## Calculated formation energy, density and mean nearest-neighbour distance of crystals of space group Cmm2

For 16 crystals of space group Cmm2 I ran PBE calculations in GPAW. The table shows the resulting formation energy, density and mean nearest-neighbour distance. The average atomic mass is fixed by the formula, so it doesn't depend on the calculations.

| crystal | formation energy (eV/atom) | density (g/cm³) | mean atomic mass (u) | mean nearest-neighbour distance (Å) |
|---|---|---|---|---|
| AlIn3Sb2As2 | -0.20 | 5.11 | 95.60 | 2.640 |
| Ga3InSb2As2 | -0.20 | 5.26 | 89.67 | 2.596 |
| WMoO6 | -2.05 | 5.43 | 46.97 | 1.771 |
| TaAg3Te2S2 | -0.39 | 5.52 | 102.98 | 2.517 |
| BaZrAg2Te4 | -0.75 | 5.58 | 119.34 | 2.842 |
| TaCuAg2Te2S2 | -0.42 | 5.69 | 97.44 | 2.459 |
| HfTiV2O8 | -2.71 | 5.73 | 38.02 | 1.902 |
| In8Te6SeS | -0.31 | 5.79 | 112.20 | 2.923 |
| ZrHfTiVO8 | -2.97 | 5.83 | 41.38 | 1.930 |
| Zr2HfTiO8 | -3.30 | 6.01 | 44.73 | 2.037 |
| Zn3Cd3Se2C2 | 0.34 | 6.23 | 71.53 | 2.284 |
| ZrHfGe2O8 | -2.43 | 6.63 | 45.25 | 1.956 |
| Hf2GeSnO8 | -2.47 | 7.80 | 56.36 | 2.002 |
| NbVW2O8 | -2.18 | 7.88 | 53.29 | 1.964 |
| Ta2WMoSi8 | -0.40 | 8.42 | 72.20 | 2.647 |
| Zr3Hf2NbZn6 | -0.13 | 8.49 | 92.99 | 2.787 |

Crystals with a higher mean atomic mass mostly have a larger mean nearest-neighbour distance as well, though not in every case. One case that doesn't fit is TaCuAg2Te2S2 compared with Ta2WMoSi8. The mean atomic mass of TaCuAg2Te2S2 is 97.44 u and that of Ta2WMoSi8 is 72.20 u, but the mean nearest-neighbour distance of TaCuAg2Te2S2 (2.459 Å) is smaller than the 2.647 Å of Ta2WMoSi8. A further case is TaAg3Te2S2 against Zr3Hf2NbZn6. Although TaAg3Te2S2 has the higher mean atomic mass (102.98 u vs. 92.99 u), the mean nearest-neighbour distance of TaAg3Te2S2 is smaller than that of Zr3Hf2NbZn6, 2.517 Å vs. 2.787 Å.